Calculated mean nearest-neighbour distance and surface energy of films with (311) faces

Calculations with EAM in LAMMPS gave mean nearest-neighbour distance and surface energy for 9 films with (311) faces. The results are listed below.

| crystal | crystal structure | film | mean nearest-neighbour distance (Å) | surface energy (J/m²) |
|---|---|---|---|---|
| W(311) | bcc | 13.9 Å | 2.685 | 2.860 |
| Ni(311) | fcc | 9.4 Å | 2.448 | 1.974 |
| Ru(311) | fcc | 9.2 Å | 2.685 | 2.950 |
| Mg(311) | fcc | 6.8 Å | 3.140 | 0.448 |
| Au(311) | fcc | 8.6 Å | 2.721 | 1.514 |
| FeNi3(311) | Cu3Au type | 6.3 Å | 2.418 | 2.054 |
| Al(311) | fcc | 8.5 Å | 2.836 | 1.012 |
| Cu(311) | fcc | 10.8 Å | 2.512 | 1.406 |
| Ag(311) | fcc | 7.3 Å | 2.836 | 0.756 |

Crystals with a higher surface energy mostly have a smaller mean nearest-neighbour distance. Compare Ru(311) and Ni(311). For Ru(311), the surface energy is 2.950 J/m², for Ni(311) it is 1.974 J/m². So the surface energy of Ru(311) is higher. But the mean nearest-neighbour distance of Ru(311), 2.685 Å, is larger than that of Ni(311), 2.448 Å. The surface energy is highest for Ru(311) (2.950 J/m²) and lowest for Mg(311) (0.448 J/m²).